We calculated the maximum atomic spin moment and gap between filled and empty levels for 8 point defects in crystals that contain antimony and collected the results in the table below. The method was HSE06@PBE, and the program was GPAW. The structures used here came from an earlier relaxation with PBE+D3(BJ).

```
crystal    crystal structure                                            defect  max. spin moment of an atom (μB)  gap between filled and empty levels (eV)
Sb2SeSI2              Pmn2_1        Sb vacancy (5-fold site), cell of 23 atoms                             0.124                                     0.400
SbSBr                   Pnma                      Sb vacancy, cell of 23 atoms                             0.135                                     0.604
SbI3Cl8                  P-1                                          16.7% Se                             0.158                                     0.708
BiSbBr6                   R3                        Si-doped, cell of 32 atoms                             0.252                                     0.980
SbAsF6                    Pm                        Ge-doped, cell of 32 atoms                             0.269                                     1.556
SbOF                    Pnma                        Se-doped, cell of 24 atoms                             0.275                                     0.996
Sb2O5                   Cmcm                         N-doped, cell of 42 atoms                             0.280                                     1.845
NbSbI4Cl4               Imm2  Nb-on-I antisite (1-fold site), cell of 30 atoms                             0.676                                     0.937
```

The gap between filled and empty levels and the maximum atomic spin moment tended to move together. Crystals whose gap between filled and empty levels was larger mostly had a maximum atomic spin moment that was larger. Not all crystals followed this. Compared with the Nb-on-I antisite in NbSbI4Cl4, Ge-doped SbAsF6 had a larger gap between filled and empty levels, 1.556 eV against 0.937 eV, and still a smaller maximum atomic spin moment, 0.269 μB against 0.676 μB.